# Density of states near the Fermi level and net spin moment per atom of crystals that contain tellurium

The table gives the density of states near the Fermi level and net spin moment per atom calculated for 14 crystals that contain tellurium. The calculations were performed with CP2K 2026.2 at the PBE level. The atomic positions and cell parameters had been optimized with rev-vdW-DF2 before these calculations were performed. No calculation is involved in the mean atomic mass, which is fixed by the formula of each compound.

```
crystal,structure,DOS within 0.2 eV of the Fermi level (states/eV per atom),net moment per atom (μB),mean atomic mass (u)
Cr2PtTe4Se2,P3m1,0.408,0.581,107.5
CrPtTe4,P2/m,0.366,0.459,126.2
FeTe2,CdI2 type,1.150,0.451,103.7
ReTe2,CdI2 type,0.678,0.354,147.1
CrWTe4,P-6m2,0.372,0.339,124.4
VTe2,P6_3/mmc,0.272,0.306,102.0
VSnTe3Se,P3m1,0.424,0.167,105.2
VWTe2S2,P-6m2,0.345,0.161,92.4
VWTe2Se2,P3m1,0.164,0.145,108.0
VWTe3Se,P3m1,0.273,0.142,116.1
TiReTe4,P-6m2,0.669,0.042,124.1
TaCrTe4,P-6m2,0.674,0.029,123.9
NbCrTe4,P2/m,0.900,0.001,109.2
NbFeTe2Se2,P2/m,0.760,0.000,93.6
```

Of all entries, FeTe2 shows the highest density of states near the Fermi level (1.150 states/eV per atom) and VWTe2Se2 the lowest (0.164 states/eV per atom). No clear relation between the net spin moment per atom and the density of states near the Fermi level is apparent in this table. A similar net spin moment per atom does not imply a similar density of states near the Fermi level, as shown by CrPtTe4 (0.459 μB, 0.366 states/eV per atom) and FeTe2 (0.451 μB, 1.150 states/eV per atom).

Whether all of these crystals can actually be prepared is not shown by calculations of this type, and some of them exist only as theoretical structures.